Elastic constant C12 and transverse speed of sound of crystals of two elements

This table gives calculated elastic constant C12 and transverse speed of sound for 7 crystals of two elements. The calculations used SG4 and were run in VASP 6.6.1.

```
crystal     structure  C12 (GPa)  transverse speed of sound (km/s)
TeO3             R-3c        -20                              4.03
Be2C     antifluorite         21                              9.78
HgSe      zinc blende         46                              1.33
InAs      zinc blende         45                              2.14
InSb      zinc blende         34                              1.88
Mg2C     antifluorite          1                              5.75
HgS       zinc blende         54                              1.43
```

Ordering the crystals by rising transverse speed of sound puts them roughly in order of falling elastic constant C12. The tendency does not hold for Be2C and TeO3. With 9.78 km/s, Be2C has a higher transverse speed of sound than TeO3 (4.03 km/s), while its elastic constant C12, 21 GPa, is higher than that of TeO3 (-20 GPa). The transverse speed of sound is highest for Be2C (9.78 km/s) and lowest for HgSe (1.33 km/s).